## Lattice parameter a, minimum optical phonon frequency and maximum zone-centre phonon frequency without LO shift across a set of crystals of space group P2 that contain oxygen

Each row of the table is one of 14 crystals of space group P2 that contain oxygen, and the columns give the lattice parameter a, minimum optical phonon frequency and maximum zone-centre phonon frequency without LO shift. These values were obtained by calculation with SevenNet-l3i5 in SevenNet 0.13.0.

| crystal | a (Å) | min. optical phonon at Γ (cm⁻¹) | max. phonon at Γ, no LO shift (cm⁻¹) |
|---|---|---|---|
| SiGeSnO6 | 5.3867 | -97 | 1059.8 |
| CrCo2WO8 | 4.4551 | 119 | 839.6 |
| SiGe2PbO8 | 4.5303 | 117 | 776.5 |
| SiGe2SnO8 | 4.4220 | 153 | 772.7 |
| ScTa2AlO8 | 4.6943 | 101 | 806.5 |
| LuScTa2O8 | 4.9221 | 98 | 796.6 |
| Co2ReWO8 | 4.7241 | 36 | 768.5 |
| HfSiSnO6 | 5.6362 | -75 | 1023.1 |
| ZrSiGeO6 | 5.3547 | -83 | 1054.3 |
| MgCdW2O8 | 4.9078 | 86 | 838.0 |
| CdCuW2O8 | 4.8927 | 65 | 819.5 |
| LaScTa2O8 | 5.1238 | 71 | 780.9 |
| SiSnCO6 | 4.8440 | -156 | 1171.3 |
| Hf2TiRuO8 | 4.7399 | 98 | 741.6 |

- There is a tendency here, though not a strict law. A higher minimum optical phonon frequency generally goes with a smaller lattice parameter a.
- LuScTa2O8 and Co2ReWO8 run against this tendency. LuScTa2O8 has the higher minimum optical phonon frequency of the two (98 cm⁻¹ and 36 cm⁻¹), while its lattice parameter a is larger (4.9221 Å and 4.7241 Å).
- A second case worth looking at involves LaScTa2O8 and SiSnCO6. Here LaScTa2O8 has the higher minimum optical phonon frequency, with 71 cm⁻¹ against -156 cm⁻¹ for SiSnCO6. Its lattice parameter a, however, is larger, at 5.1238 Å compared with 4.8440 Å for SiSnCO6.
- Start by finding the ends of the range. HfSiSnO6 has the largest lattice parameter a in the table, 5.6362 Å, and SiGe2SnO8 has the smallest lattice parameter a, 4.4220 Å.

A negative number among the phonon frequencies is the usual way of writing an imaginary frequency. If you see one, you can conclude that the structure, as given, is not stable.